# Minimum direct gaps of crystals of space group P-3m1, calculated values

Using the unnamed code at the r2SCAN level, I obtained the minimum direct gaps of 14 crystals of space group P-3m1, as listed below. All structures were first relaxed with PBEsol, and I used them as they were. I did not calculate the mean atomic mass. It is fixed by the chemical formula alone.

```
crystal     mean atomic mass (u)  minimum direct gap (eV)
SrCa2F6                     31.3                     8.03
Ba2SrF6                     52.9                     7.50
Cs5RbCl6                    80.2                     5.64
Y2O3                        45.2                     5.30
Rb4TaGaF12                  45.6                     4.80
Ba3SrTa2O9                  67.0                     4.13
Rb4NbGaF12                  40.7                     3.84
Sc2InN3                     41.1                     1.92
Sc2GaN3                     33.6                     1.75
Sc2AlN3                     26.5                     1.73
Ga3InCu4O8                  44.1                     1.63
Rb4VGaF12                   38.4                     1.42
Cd3SeS2                     80.1                     0.96
CaZn2Sb2                    82.9                     0.16
```

In this table SrCa2F6 has the largest minimum direct gap, 8.03 eV, and CaZn2Sb2 the smallest, 0.16 eV. I looked for a connection between the mean atomic mass and the minimum direct gap but see none that is clear. When I follow one element down its group, the minimum direct gap increases without exception: Rb4VGaF12 1.42 eV, Rb4NbGaF12 3.84 eV, Rb4TaGaF12 4.80 eV.